Crystals that contain indium: formation energy, electron–phonon coupling constant and volume per atom from calculation

Unnamed-code calculations at the r2SCAN level supplied the formation energy, electron–phonon coupling constant and volume per atom of the 8 crystals that contain indium collected here. Mean atomic masses are fixed by the formula alone and are not outputs of the calculations.

| crystal | structure | formation energy (eV/atom) | electron–phonon coupling λ | mean atomic mass (u) | volume per atom (Å³) |
|---|---|---|---|---|---|
| Zn2InN | R-3m | 0.14 | 0.79 | 65 | 15.0 |
| Ti2InN | P6_3/mmc | −1.22 | 0.44 | 56 | 14.3 |
| Zr2InN | P6_3/mmc | −1.23 | 0.41 | 78 | 17.5 |
| Nb3In | P4/mmm | −0.09 | 0.38 | 98 | 18.9 |
| Hf2InN | P6_3/mmc | −1.13 | 0.37 | 121 | 16.7 |
| InAg2Au | P-6m2 | 0.01 | 0.35 | 132 | 18.9 |
| InNiCu2 | P4/mmm | −0.02 | 0.26 | 75 | 13.3 |
| In2Ir | P4/mmm | −0.21 | 0.22 | 141 | 20.4 |

A higher mean atomic mass generally goes with a smaller electron–phonon coupling constant here, although individual crystals may not follow it. One pair that goes against it is Nb3In and InNiCu2. Although Nb3In has the higher mean atomic mass, 98 u compared with 75 u, its electron–phonon coupling constant of 0.38 is larger than the 0.26 of InNiCu2. In2Ir has the smallest electron–phonon coupling constant in the set, 0.22, while that of Zn2InN is the largest, at 0.79.